Crystals that contain carbon compared by formation energies

Using Quantum ESPRESSO at the PBEsol level, we have calculated the formation energies of 8 crystals that contain carbon, and the table below sets them side by side. We should add that the mean atomic mass does not come from the calculations, since it is fixed by the chemical formula alone.

| crystal | structure | mean atomic mass (u) | formation energy (eV/atom) |
|---|---|---|---|
| Si2GeC2 | R3m | 30.56 | 0.222 |
| Si8Ge3C | Pm | 37.88 | 0.381 |
| TiMoCN | Cm | 42.46 | -0.658 |
| Nb3B2C | Amm2 | 52.06 | -0.372 |
| Nb3P2C | P-3m1 | 58.78 | -0.623 |
| Zr2Hf5C7 | I4/mmm | 82.78 | -0.994 |
| ZrHf4CN4 | R3m | 87.32 | -1.794 |
| HfC | P6_3/mmc | 95.25 | -0.699 |

In most cases, a crystal with a higher mean atomic mass has a lower formation energy, though this should be read as a tendency rather than a strict rule. Si8Ge3C is one case that doesn't fit. Its mean atomic mass of 37.88 u is higher than the 30.56 u of Si2GeC2. Its formation energy of 0.381 eV/atom is higher than the 0.222 eV/atom of Si2GeC2. The 3 crystals that contain hafnium have a mean formation energy of -1.162 eV/atom, while the remaining ones average -0.210 eV/atom.